For 13 gallium vacancies, the maximum gap near the Fermi level and maximum atomic spin moment were calculated with HSE06, using VASP. The results are collected in the following table. All structures used here had first been relaxed with PBE.

| crystal | crystal structure | defect | max. gap near the Fermi level (eV) | max. spin moment of an atom (μB) |
|---|---|---|---|---|
| MgAlGaO4 | Imma | Ga vacancy, cell of 27 atoms | 3.43 | 0.43 |
| GaInP2 | Cm | Ga vacancy (site 1 of 3), cell of 35 atoms | 0.97 | 0.30 |
| GaS | – | Ga vacancy, sheet, cell of 35 atoms | 2.13 | 0.18 |
| ScAlGa2N4 | R3m | Ga vacancy (site 2 of 2), +0.8% biaxial strain in the (0001) plane, cell of 31 atoms | 1.48 | 0.40 |
| ScAlGaN3 | P3m1 | Ga vacancy, cell of 23 atoms | 1.88 | 0.33 |
| Ga5InP6 | Cm | Ga vacancy (site 4 of 5), cell of 23 atoms | 1.01 | 0.19 |
| Ga2Te2S | Cc | Ga vacancy (next to 1 S and 3 Te), cell of 39 atoms | 0.85 | 0.20 |
| GaSe | – | Ga vacancy, sheet, cell of 35 atoms | 1.29 | 0.04 |
| GaTe | – | Ga vacancy, sheet, cell of 35 atoms | 0.98 | 0.17 |
| GaInN2 | P3m1 | Ga vacancy (site 3 of 3), cell of 35 atoms | 0.35 | 0.53 |
| Ga7Te10 | R32 | Ga vacancy (site 1 of 3), cell of 33 atoms | 1.04 | 0.10 |
| GaN | rock salt | Ga vacancy, cell of 31 atoms | 0.93 | 0.22 |
| GaInS2 | – | Ga vacancy, sheet, cell of 35 atoms | 1.91 | 0.07 |

The largest maximum gap near the Fermi level in the table was that of the Ga vacancy in MgAlGaO4, 3.43 eV, and the smallest was that of the Ga vacancy in GaInN2, 0.35 eV. The values of the maximum atomic spin moment were scattered without a clear pattern when set against the maximum gap near the Fermi level.

Although the Ga vacancy in ScAlGaN3 and the Ga vacancy in GaInS2 hardly differed in maximum gap near the Fermi level (1.88 eV against 1.91 eV), they differed clearly in maximum atomic spin moment, which was 0.33 μB for the Ga vacancy in ScAlGaN3 and 0.07 μB for the Ga vacancy in GaInS2. Averaged over the 3 crystals that contain aluminium, the maximum gap near the Fermi level came to 2.26 eV, against 1.15 eV for the remaining crystals.